### Point defects in crystals that contain nitrogen: calculated substitution energy and density of states near the Fermi level

The table below lists the substitution energy and density of states near the Fermi level of 9 point defects in crystals that contain nitrogen. All values were calculated with PBEsol in SIESTA.

```
crystal   crystal structure                      defect  substitution energy (eV)  DOS within 0.4 eV of the Fermi level (states/eV per atom)
ZrTi4N5                I4/m   O-doped, cell of 30 atoms                     −1.30                                                       0.43
TaN                   P-62m  Nb-doped, cell of 36 atoms                      0.02                                                       0.11
TaNb2CN2              P-6m2  Mo-doped, cell of 24 atoms                      0.40                                                       0.33
TiMo3N4               P-6m2  Mn-doped, cell of 32 atoms                      0.82                                                       0.44
ZrHfN2               P4/mmm   F-doped, cell of 32 atoms                      0.98                                                       0.31
HfTiCN                  R3m   P-doped, cell of 28 atoms                      1.27                                                       0.30
Ta4N5                  I4/m   S-doped, cell of 36 atoms                      2.71                                                       0.21
Nb2N                  P-31m   F-doped, cell of 27 atoms                      2.84                                                       0.52
Hf2TiN3              I4/mmm  Sn-doped, cell of 30 atoms                      6.84                                                       0.35
```

Ordering the crystals by substitution energy did not bring their density of states near the Fermi level into any evident pattern. Averaged over the 3 crystals that contain hafnium, the substitution energy was 3.03 eV, compared with 0.91 eV for the remaining crystals. The defects were treated as neutral, and their energies referred to atoms exchanged with the pure elements.